# Volume per atom, density of states near the Fermi level, density and formation energy of crystals of space group P4/mmm

The table gives the volume per atom, density of states near the Fermi level, density and formation energy calculated for 12 crystals of space group P4/mmm. The calculations were performed with SIESTA at the PBE level.

```
crystal    volume per atom (Å³)  DOS within 0.2 eV of the Fermi level (states/eV per atom)  density (g/cm³)  formation energy (eV/atom)
FeCoNi5Pd                  11.7                                                      1.335             9.16                       -0.01
Co2Cu                      13.6                                                      1.452             7.36                        0.85
Ba2HfNbO6                  14.5                                                      0.246             7.36                       -3.21
YTiSO2                     14.7                                                      0.330             4.55                       -2.49
InH2F                      15.9                                                      0.072             3.55                       -0.67
NaCu4S3                    16.6                                                      0.428             4.67                       -0.40
KCu4S3                     17.7                                                      0.476             4.56                       -0.48
TlCu4S3                    17.9                                                      0.488             6.42                       -0.26
Na2CuBiF6                  18.4                                                      0.129             3.91                       -2.13
RbCu4S3                    18.4                                                      0.504             4.92                       -0.48
Na4Mg2CS2                  20.8                                                      0.397             1.92                       -0.21
Cd7Ge                      21.8                                                      0.394             8.19                        0.02
```

A tendency for the density of states near the Fermi level to be higher in crystals whose formation energy is higher can be seen in the table. A deviation is observed for Cd7Ge compared with RbCu4S3. Its formation energy is higher (0.02 eV/atom against -0.48 eV/atom), but its density of states near the Fermi level (0.394 states/eV per atom) is lower than that of RbCu4S3 (0.504 states/eV per atom). Among the crystals considered, Co2Cu has the highest density of states near the Fermi level, at 1.452 states/eV per atom, while the lowest density of states near the Fermi level, 0.072 states/eV per atom, is obtained for InH2F. A steady increase of the density of states near the Fermi level is observed down the group in the series NaCu4S3 0.428 states/eV per atom, KCu4S3 0.476 states/eV per atom, RbCu4S3 0.504 states/eV per atom.

These calculations do not reveal whether each of the crystals can be produced. Several of them have so far been described only on paper.